Values of elastic constant C11, transverse speed of sound and longitudinal speed of sound are given for 7 crystals that contain gold. All were obtained from HSE06 calculations performed with the unnamed plane-wave code.

\begin{tabular}{lrrrr}
\hline
crystal & structure & C11 (GPa) & transverse speed of sound (km/s) & longitudinal speed of sound (km/s) \\
\hline
ScAuO2 & R-3m & 217.67 & 2.42 & 5.080 \\
InNi2Au & P4/mmm & 231.34 & 2.28 & 4.425 \\
SrCuAuGe2 & I-4m2 & 142.87 & 2.26 & 4.036 \\
AuSn & NiAs type & 103.13 & 1.39 & 3.132 \\
Au4W & I4/m & 239.18 & 1.37 & 3.520 \\
NiAu2Sn & P4/mmm & 162.05 & 1.13 & 3.373 \\
AuPb & NiAs type & 77.22 & 1.10 & 2.579 \\
\hline
\end{tabular}

A higher elastic constant C11 tends to accompany a higher longitudinal speed of sound, though not in every case. Au4W departs from this tendency: its elastic constant C11 is higher than that of ScAuO2 (239.18 GPa against 217.67 GPa), yet its longitudinal speed of sound is lower (3.520 km/s against 5.080 km/s). Of the crystals listed, Au4W has the highest elastic constant C11 (239.18 GPa) and AuPb the lowest (77.22 GPa).